Calculations with PBEsol, run in GPAW, provide the minimum optical phonon frequency and maximum zone-centre phonon frequency without LO shift of the 9 crystals that contain niobium listed below. The column for mean atomic mass follows from the formula of each crystal and does not depend on the calculations.

```
crystal	min. optical phonon at Γ (cm⁻¹)	max. phonon at Γ, no LO shift (cm⁻¹)	mean atomic mass (u)
TaNb3 (Fm-3m)	144.4	210.6	115
NbW3 (Cu3Au type)	102.0	227.3	161
NbRuSb (half-Heusler)	189.5	234.6	105
TaNb3 (Pm-3n)	69.3	238.3	115
NbAl (WC type)	177.1	341.1	60
NbAlFe2 (Heusler)	234.6	346.6	58
TaNbAsP (Imm2)	157.8	382.8	95
HfNbN2 (P6_3/mmc)	88.5	591.5	75
Mg2NbAlO6 (Fm-3m)	-310.1	940.3	26
```

The extremes of the maximum zone-centre phonon frequency without LO shift in this set are Mg2NbAlO6, at 940.3 cm⁻¹, and TaNb3 (Fm-3m), at 210.6 cm⁻¹, the former being the highest and the latter the lowest. As a rule, those crystals whose maximum zone-centre phonon frequency without LO shift is higher have a mean atomic mass that is lower. Not every pair follows the trend. TaNbAsP, whose maximum zone-centre phonon frequency without LO shift is higher than that of NbAl (382.8 cm⁻¹ versus 341.1 cm⁻¹), has a mean atomic mass of 95 u, which is higher than the 60 u found for NbAl.

Imaginary frequencies are listed in the table as negative numbers by convention, and their presence shows that the structure, as considered here, is not stable.